Calculations with Quantum ESPRESSO at the PBEsol level yielded the distance to the site's neighbours and density of states near the Fermi level reported below for 10 point defects in crystals that contain carbon.

| crystal | crystal structure | defect | mean distance to neighbours (Å) | DOS within 0.4 eV of the Fermi level (states/eV per atom) |
|---|---|---|---|---|
| W2Si3C5 | P3m1 | 20% N | 2.026 | 0.411 |
| Ti6CN5 | P2/m | 16.7% V | 2.087 | 0.413 |
| Ti8Al4CN3 | P-3m1 | 16.7% O | 2.103 | 0.445 |
| Ta3Al2Mo3C4 | P3m1 | 16.7% Nb | 2.179 | 0.396 |
| Zr3Hf2CN4 | R-3m | 16.7% Ta | 2.209 | 0.295 |
| Zr3Ta3Al2C4 | P-3m1 | 25% N | 2.241 | 0.341 |
| TaNbCN | P3m1 | 25% P | 2.351 | 0.388 |
| Ti2NbCN2 | Immm | 25% P | 2.384 | 0.324 |
| Ti3AlC | Pm-3m | 25% Pb | 2.977 | 0.766 |
| Zr2InC | P6_3/mmc | 12.5% Mg, −3% biaxial strain in the (0001) plane | 3.204 | 0.464 |

The density of states near the Fermi level ranges from 0.295 states/eV per atom for Zr3Hf2CN4 with 16.7% Ta to 0.766 states/eV per atom for Ti3AlC with 25% Pb. The distance to the site's neighbours does not follow the density of states near the Fermi level in any evident way across this set.